# Crystals of space group F-43m that contain oxygen: bulk modulus and Debye temperature

The table below gives the bulk modulus and Debye temperature of 9 crystals of space group F-43m that contain oxygen, calculated with PBEsol in the unnamed plane-wave code.

```json
[
  {"crystal": "BaSrTiNbO6", "bulk modulus (GPa)": 183.15, "elastic Debye temperature (K)": 592},
  {"crystal": "Mg4HfSiO8", "bulk modulus (GPa)": 156.15, "elastic Debye temperature (K)": 579},
  {"crystal": "SiGeO4", "bulk modulus (GPa)": 131.68, "elastic Debye temperature (K)": 515},
  {"crystal": "TiZn4SiO8", "bulk modulus (GPa)": 187.82, "elastic Debye temperature (K)": 515},
  {"crystal": "BaTaAlPbO6", "bulk modulus (GPa)": 181.43, "elastic Debye temperature (K)": 487},
  {"crystal": "SnSiO4", "bulk modulus (GPa)": 110.21, "elastic Debye temperature (K)": 350},
  {"crystal": "SiGe6O8", "bulk modulus (GPa)": 40.86, "elastic Debye temperature (K)": 308},
  {"crystal": "SiSn6O8", "bulk modulus (GPa)": 42.35, "elastic Debye temperature (K)": 253},
  {"crystal": "SiPb6O8", "bulk modulus (GPa)": 35.83, "elastic Debye temperature (K)": 201}
]
```

The Debye temperature and the bulk modulus broadly rise together: entries whose Debye temperature is higher mostly have a bulk modulus that is higher too. One departure from the trend involves Mg4HfSiO8 and TiZn4SiO8. The Debye temperature is 579 K for Mg4HfSiO8 and 515 K for TiZn4SiO8, whereas the bulk modulus is 156.15 GPa and 187.82 GPa respectively, so the bulk modulus of Mg4HfSiO8 is lower despite its higher Debye temperature. The highest bulk modulus in the table belongs to TiZn4SiO8 (187.82 GPa). The lowest bulk modulus belongs to SiPb6O8 (35.83 GPa). Along the series SiGe6O8 40.86 GPa, SiSn6O8 42.35 GPa, SiPb6O8 35.83 GPa, in which a single element is replaced by the one below it in the same group, the bulk modulus neither rises nor falls consistently.